Minimum direct gap, effective electron mass and effective hole mass of crystals that contain sulfur

The table lists the minimum direct gap, effective electron mass and effective hole mass of 10 crystals that contain sulfur, calculated with PBEsol+D3(BJ) in GPAW. All structures used here had previously been relaxed with r2SCAN+D3(BJ). The column for mean atomic mass is derived from the formula rather than from the calculations.

```
crystal            minimum direct gap (eV)  electron mass (mₑ)  hole mass (mₑ)  mean atomic mass (u)
Bi3SbTe4S2 (Cm)                        0.3                0.12           0.178                   132
In8Te2Se3S3 (Cm)                       0.4                0.09           0.159                    94
In4Se3S (P3m1)                         0.4                0.09           0.154                    91
GaSb3Te2SeS3 (Cm)                      0.5                0.26           0.493                    87
GaIn3S4 (P3m1)                         0.7                0.15           0.285                    68
GaInS2 (P6_3mc)                        1.0                0.16           0.321                    62
Sn3Se4S2 (P3m1)                        1.0                0.34           0.587                    82
Ga4Se3S (P3m1)                         1.0                0.14           0.291                    68
Ga4Se3S (Cm)                           1.0                0.14           0.293                    68
SiSeS (P3m1)                           1.5                0.35           0.510                    46
```

Of the crystals in the table, Sn3Se4S2 has the largest effective hole mass at 0.587 mₑ, and In4Se3S has the smallest, at 0.154 mₑ. On the whole, the effective electron mass and the effective hole mass rise together: where the effective electron mass is larger, the effective hole mass is mostly larger too.

One counterexample is GaIn3S4, whose effective electron mass of 0.15 mₑ is larger than that of Ga4Se3S (Cm) (0.14 mₑ), although its effective hole mass, 0.285 mₑ, is smaller than the 0.293 mₑ of Ga4Se3S (Cm). A mean effective hole mass of 0.230 mₑ is found for the 4 crystals that contain indium, against 0.392 mₑ for all other entries.